**Table of mean nearest-neighbour distance and surface energy for films with (11-20) faces**

For 9 films with (11-20) faces, we calculated the mean nearest-neighbour distance and surface energy with PET-OMat-S, using UPET 0.3.1, and collect the results in the following table.

| crystal | crystal structure | film | mean nearest-neighbour distance (Å) | surface energy (J/m²) |
|---|---|---|---|---|
| YAlO3(11-20) | R-3c | 10.5 Å | 1.949 | 1.21 |
| Sc2AlInN4(11-20) | R-3m | 4.7 Å | 2.059 | 2.24 |
| SnGeSiC(11-20) | P3m1 | 7.4 Å | 2.059 | 0.79 |
| MoN(11-20) | WC type | 5.7 Å | 2.091 | 1.66 |
| Al2PN(11-20) | R-3m | 4.7 Å | 2.097 | 1.08 |
| Y2GaInN4(11-20) | R-3m | 6.7 Å | 2.115 | 1.34 |
| NiAuSb2(11-20) | P-3m1 | 6.3 Å | 2.599 | 0.66 |
| Cd3TeSe2(11-20) | P3m1 | 9.0 Å | 2.669 | 0.21 |
| Sn5Te4Se(11-20) | R-3m | 8.8 Å | 2.945 | 0.17 |

Of all entries, Sc2AlInN4(11-20) shows the highest surface energy, at 2.24 J/m², while Sn5Te4Se(11-20) shows the lowest surface energy, at 0.17 J/m². Looking down the table, one sees that the mean nearest-neighbour distance mostly runs opposite to the surface energy: crystals with a higher surface energy usually have a smaller mean nearest-neighbour distance. The trend does not hold for Y2GaInN4(11-20) and SnGeSiC(11-20). Although Y2GaInN4(11-20) has the higher surface energy of the two (1.34 J/m² against 0.79 J/m²), its mean nearest-neighbour distance is larger than that of SnGeSiC(11-20) (2.115 Å against 2.059 Å). The mean surface energy is 1.58 J/m² for the 4 crystals that contain nitrogen and 0.61 J/m² for all other entries.